Calculated mean nearest-neighbour distance and maximum zone-centre phonon frequency without LO shift of crystals that contain silicon

Take 17 crystals that contain silicon. Their mean nearest-neighbour distance and maximum zone-centre phonon frequency without LO shift, as listed below, were obtained from r2SCAN calculations in the unnamed plane-wave code.

| crystal | structure | mean nearest-neighbour distance (Å) | max. phonon at Γ, no LO shift (cm⁻¹) |
|---|---|---|---|
| Si2Ge3Pb | I-4m2 | 2.47 | 379 |
| HfSi4Ge5 | I-4m2 | 2.43 | 396 |
| SiSnAs2 | I-42d | 2.50 | 389 |
| Y2Si2O7 | C2/m | 1.74 | 1082 |
| Zn2SiGeP4 | I-4 | 2.29 | 472 |
| WMoSi | half-Heusler | 2.58 | 263 |
| LiGaSiSe4 | I-4 | 2.34 | 428 |
| SiSn | P3m1 | 2.60 | 351 |
| Co2SiGe | P2_1 | 2.32 | 424 |
| Ta2SiGe | Pmmm | 2.61 | 360 |
| Zr2SiGeO8 | I-4 | 1.78 | 858 |
| Si3GeO8 | C2 | 1.63 | 1181 |
| TaSi5Ge6 | C2 | 2.42 | 390 |
| VWSi4 | P4/mmm | 2.54 | 440 |
| SiGe3 | P-4m2 | 2.42 | 403 |
| Si3N4 | I-43d | 1.74 | 943 |
| Si7Ge | Cm | 2.36 | 510 |

Put the maximum zone-centre phonon frequency without LO shift next to the mean nearest-neighbour distance. Where the maximum zone-centre phonon frequency without LO shift is higher, the mean nearest-neighbour distance is mostly smaller. Compare VWSi4 with TaSi5Ge6. The maximum zone-centre phonon frequency without LO shift is 440 cm⁻¹ for VWSi4 and 390 cm⁻¹ for TaSi5Ge6. The mean nearest-neighbour distance is 2.54 Å for VWSi4 and 2.42 Å for TaSi5Ge6. So here the trend breaks, since the mean nearest-neighbour distance of VWSi4 is larger. Ta2SiGe has the largest mean nearest-neighbour distance here, 2.61 Å. Si3GeO8 has the smallest, 1.63 Å.